Table of work function, density of states near the Fermi level, mean nearest-neighbour distance and surface energy for films with (010) faces that contain silicon

Each of the 18 films with (010) faces that contain silicon in the table was calculated with PBEsol in GPAW, and the columns give the resulting work function, density of states near the Fermi level, mean nearest-neighbour distance and surface energy.

| crystal | crystal structure | film | work function (eV) | DOS within 0.2 eV of the Fermi level (states/eV per atom) | mean nearest-neighbour distance (Å) | surface energy (J/m²) |
|---|---|---|---|---|---|---|
| MoSi2C3(010) | Imm2 | 14.4 Å | 5.221 | 0.389 | 1.86 | 1.720 |
| Si6GeC(010) | Cm | 7.3 Å | 4.910 | 0.239 | 2.11 | 1.261 |
| Si4GeC(010) | Imm2 | 5.4 Å | 5.114 | 0.447 | 2.15 | 1.245 |
| NiPtSiGe(010) | P2_1/m | 3.5 Å | 4.519 | 0.497 | 2.27 | 1.393 |
| CoCuSi2(010) | Pmc2_1 | 16.9 Å | 4.098 | 0.408 | 2.29 | 1.853 |
| FeSiGe(010) | Ima2 | 5.7 Å | 4.638 | 0.587 | 2.29 | 1.779 |
| NiPdSiGe(010) | P2_1/m | 5.2 Å | 4.546 | 0.413 | 2.30 | 1.591 |
| MnCoSi(010) | Pnma | 7.2 Å | 4.777 | 0.682 | 2.31 | 2.725 |
| Fe2SiGe(010) | Pmn2_1 | 16.5 Å | 4.827 | 0.768 | 2.34 | 2.257 |
| PdPtSi2(010) | Pmn2_1 | 11.1 Å | 4.904 | 0.312 | 2.41 | 1.789 |
| TiPtSi2(010) | Pmn2_1 | 10.9 Å | 4.157 | 0.553 | 2.49 | 1.801 |
| TaWSi4(010) | Cmmm | 4.0 Å | 4.474 | 1.089 | 2.52 | 2.501 |
| Sc2Pt3Si2(010) | Pbam | 13.0 Å | 3.732 | 0.391 | 2.53 | 2.020 |
| VW2Si6(010) | Immm | 11.7 Å | 4.429 | 0.614 | 2.53 | 2.695 |
| W2MoSi4Ge2(010) | C2/m | 9.1 Å | 4.443 | 0.537 | 2.54 | 2.291 |
| Zr3Ru2MoSi3(010) | Amm2 | 17.7 Å | 4.007 | 0.535 | 2.55 | 2.747 |
| HfMoSi(010) | Pnma | 5.2 Å | 4.093 | 0.942 | 2.57 | 2.889 |
| NbWSi2Ge2(010) | Cm | 9.8 Å | 4.601 | 0.505 | 2.60 | 2.501 |

As a tendency, the surface energy grows with the mean nearest-neighbour distance across these crystals. Against this tendency, Sc2Pt3Si2(010) combines a larger mean nearest-neighbour distance than MnCoSi(010) (2.53 Å against 2.31 Å) with a surface energy that is lower (2.020 J/m² against 2.725 J/m²). Of all entries, NbWSi2Ge2(010) has the largest mean nearest-neighbour distance, 2.60 Å, and MoSi2C3(010) the smallest, 1.86 Å.